Calculated density, formation energy and volume per atom are given for 6 crystals that contain gallium. The calculations were done with PBE in GPAW 26.7.0.

```json
[
  {"crystal": "AlGa2AsP2", "structure": "I-4m2", "density (g/cm³)": 3.813, "formation energy (eV/atom)": -0.4572, "volume per atom (Å³)": 22.016},
  {"crystal": "SrAl2Ga2", "structure": "I4/mmm", "density (g/cm³)": 4.300, "formation energy (eV/atom)": -0.3511, "volume per atom (Å³)": 21.705},
  {"crystal": "Ti6GaSn", "structure": "P-6m2", "density (g/cm³)": 5.729, "formation energy (eV/atom)": -0.2956, "volume per atom (Å³)": 17.233},
  {"crystal": "Ga4BiSb3", "structure": "P-4m2", "density (g/cm³)": 5.751, "formation energy (eV/atom)": -0.1258, "volume per atom (Å³)": 30.793},
  {"crystal": "CrGa4", "structure": "C2/m", "density (g/cm³)": 6.814, "formation energy (eV/atom)": 0.0644, "volume per atom (Å³)": 16.128},
  {"crystal": "TaNbGa6", "structure": "Cmme", "density (g/cm³)": 8.913, "formation energy (eV/atom)": -0.2455, "volume per atom (Å³)": 16.119}
]
```

At the top of the range in volume per atom stands Ga4BiSb3, with 30.793 Å³. At the bottom stands TaNbGa6, with 16.119 Å³. Crystals with a larger volume per atom mostly have a lower density. This is a tendency, not a strict rule. One exception is Ga4BiSb3 compared with SrAl2Ga2: Ga4BiSb3 has the larger volume per atom of the two (30.793 Å³ against 21.705 Å³), yet its density is higher (5.751 g/cm³ against 4.300 g/cm³). Ga4BiSb3 is denser than SrAl2Ga2, although its volume per atom is larger. This is explained by the mass of its atoms. Their mean mass is 106.6 u, against 56.2 u for SrAl2Ga2. Since density is mean atomic mass divided by volume per atom, the heavier atoms account for the difference. Compare CrGa4 and TaNbGa6. Their volume per atom is close (16.128 Å³, 16.119 Å³). Their density clearly differs (6.814 g/cm³, 8.913 g/cm³).